Below are the band gap and lattice parameter a of 7 crystals with the rock-salt structure. They come from vdW-DF2 calculations in SIESTA.

| crystal | band gap (eV) | a (Å) |
|---|---|---|
| CsCl | 4.499 | 6.9379 |
| RbCl | 4.555 | 6.6171 |
| KCl | 4.863 | 6.3247 |
| CsF | 5.119 | 6.0855 |
| YP | 0.000 | 5.7855 |
| NaCl | 4.975 | 5.6977 |
| YN | 0.397 | 4.9935 |

The band gap does not follow the lattice parameter a in any clear way here. On average, the lattice parameter a is 6.3944 Å for the 4 crystals that contain chlorine. For the rest, it is 5.6215 Å. The lattice parameter a is largest for CsCl, at 6.9379 Å, and smallest for YN, at 4.9935 Å.